Below are calculated values of the density, formation energy and volume per atom for 10 crystals of 5 elements, obtained with r2SCAN in the unnamed code. The mean atomic mass listed in the table is taken from the formula rather than from the calculations.

| crystal | density (g/cm³) | formation energy (eV/atom) | mean atomic mass (u) | volume per atom (Å³) |
|---|---|---|---|---|
| Li2SeC2SN2 (P1) | 1.7 | -0.3875 | 22 | 21.823 |
| ScAlCuAgS4 (I-4) | 3.7 | -1.1403 | 46 | 20.947 |
| AlGa3InBP6 (P1) | 3.9 | -0.4327 | 46 | 19.405 |
| AlGaInAsP2 (Cm) | 4.2 | -0.4994 | 58 | 22.870 |
| Zn4Cd2TeSe2S3 (Cm) | 5.0 | -0.7742 | 72 | 23.866 |
| AlGa6InSb6As2 (Imm2) | 5.3 | -0.2384 | 90 | 28.208 |
| BeCu2GeTe2Se2 (C2) | 5.6 | -0.3058 | 78 | 22.890 |
| CoNiIrRuSi8 (P2/m) | 6.4 | -0.4065 | 53 | 13.815 |
| Li2PdPt2SN8 (C2/m) | 7.2 | 0.7000 | 47 | 10.733 |
| Zr2WMoSi4Ge4 (Pmc2_1) | 7.6 | -0.1861 | 72 | 15.682 |

The formation energy and the density broadly rise together: a higher formation energy usually comes with a higher density. Li2SeC2SN2 and Zn4Cd2TeSe2S3 go against this tendency: with a formation energy of -0.3875 eV/atom, Li2SeC2SN2 exceeds Zn4Cd2TeSe2S3 (-0.7742 eV/atom) in this respect, yet its density, 1.7 g/cm³, is lower than that of Zn4Cd2TeSe2S3, 5.0 g/cm³. At one end of the range sits Li2PdPt2SN8, whose formation energy is 0.7000 eV/atom, and at the other end sits ScAlCuAgS4, with -1.1403 eV/atom. Calculations of this kind do not show whether all of these crystals can be made, and some of them exist only on paper.